We calculated the volume per atom and formation energy of 7 crystals that contain lead with PBEsol, using VASP, and collect the results here.

\begin{tabular}{lrr}
\hline
crystal & volume per atom (Å³) & formation energy (eV/atom) \\
\hline
SnPb6Te7 (R-3) & 33.1 & -0.3614 \\
ZnPb3Te2Se2 (R3m) & 28.2 & -0.3724 \\
Mg5PbSe4S2 (Cm) & 26.6 & -1.0925 \\
VPb2BiO6 (Pmm2) & 16.0 & -1.5856 \\
SrZrSnPbO6 (I-4) & 13.6 & -2.4720 \\
CaZrTiPbO6 (Pm) & 13.3 & -2.8719 \\
BaZrHfPbO6 (I-4) & 14.2 & -3.0216 \\
\hline
\end{tabular}

On the whole, a larger volume per atom goes with a higher formation energy, but not in every case. Compare BaZrHfPbO6 and SrZrSnPbO6. The volume per atom is larger for BaZrHfPbO6 (14.2 Å³ against 13.6 Å³), but the formation energy of BaZrHfPbO6 is lower (-3.0216 eV/atom against -2.4720 eV/atom), contrary to the trend.

In this table, SnPb6Te7 has the highest formation energy, at -0.3614 eV/atom, and BaZrHfPbO6 the lowest, at -3.0216 eV/atom. If we split the table, the 3 crystals that contain zirconium come to a mean formation energy of -2.7885 eV/atom, compared with -0.8530 eV/atom for the remaining ones.